The table below collects the net spin moments per atom for 12 crystals of three elements, computed with LDA+U in VASP. For the structures, we used ones already relaxed with r2SCAN, a separate method from the one used here. As for the mean atomic mass, that's read straight off the formula rather than computed.

```
crystal   structure  net moment per atom (μB)  mean atomic mass (u)
Fe2Se3O9     P6_3/m                      0.71                  35.2
BaCoF6         R-3m                      0.63                  38.8
CsVBr3     P6_3/mmc                      0.60                  84.7
CsVI3      P6_3/mmc                      0.60                 112.9
TiNiO3          R-3                      0.40                  30.9
NiWO4          P2/c                      0.33                  51.1
HfVO4          R-3m                      0.17                  48.9
HfVO4       P-42_1m                      0.17                  48.9
Al2CuO4        Imma                      0.14                  25.9
MnNF         Pmn2_1                      0.00                  29.3
RbFeBr4      P4/mmm                      0.00                  76.8
CsFeBr4      P4/mmm                      0.00                  84.7
```

Here the mean atomic mass doesn't say much about the net spin moment per atom, and the two don't line up in any clear way.